Debye temperature and shear modulus of crystals of space group P-3m1 that contain nitrogen

The table below lists the Debye temperature and shear modulus of 13 crystals of space group P-3m1 that contain nitrogen. All values were calculated with MACE-MPA-0 in MACE.

```
crystal     elastic Debye temperature (K)  shear modulus (GPa)
HfTa2N3                             316.4                 63.5
YGa2N3                              366.0                 39.4
Hf3Nb2MoN6                          437.8                 95.3
YIn2N3                              457.2                 79.3
Li6NCl3                             476.5                 23.2
Hf3CN2                              506.2                163.8
ZrNb2CN2                            563.6                110.8
TaAlN2                              601.1                151.1
Ti2MoN3                             616.7                103.4
TiNb2CN2                            661.3                136.4
CrMo3C2N2                           685.0                161.3
Zr3CN2                              686.1                161.5
Ti3CN2                              940.6                194.2
```

The Debye temperature and the shear modulus seem to follow each other: in most cases, a crystal with a higher Debye temperature also has a higher shear modulus. An exception is TiNb2CN2: its Debye temperature is higher than that of Hf3CN2 (661.3 K against 506.2 K), yet its shear modulus is lower (136.4 GPa against 163.8 GPa). The mean shear modulus is 154.7 GPa for the 6 crystals that contain carbon and 79.3 GPa for the others.